### Calculated effective electron mass and band gap of crystals of three elements

Calculations with optB88-vdW in CP2K 2026.2 provide the effective electron mass and band gap of the 6 crystals of three elements gathered in the table below.

```
crystal   structure  electron mass (mₑ)  band gap (eV)
PbTiO3         I4/m               1.058          2.373
ZrHf3O8        Cmmm               1.002          3.518
Mg5ZnO6       P-6m2               0.336          2.473
Nb2Pd3S8       Pbam               0.603          0.619
Mg4As2Se      P-6m2               0.102          0.321
Li2W2O7         P-1               3.569          3.553
```

- The largest band gap in the table belongs to Li2W2O7 and the smallest to Mg4As2Se, the two values being 3.553 eV and 0.321 eV.
- The effective electron mass and the band gap tend to go together: where the effective electron mass is larger, the band gap is mostly larger as well.
- Compare PbTiO3 and ZrHf3O8. Although the effective electron mass of PbTiO3 is larger (1.058 mₑ against 1.002 mₑ), its band gap (2.373 eV) is smaller than the 3.518 eV of ZrHf3O8.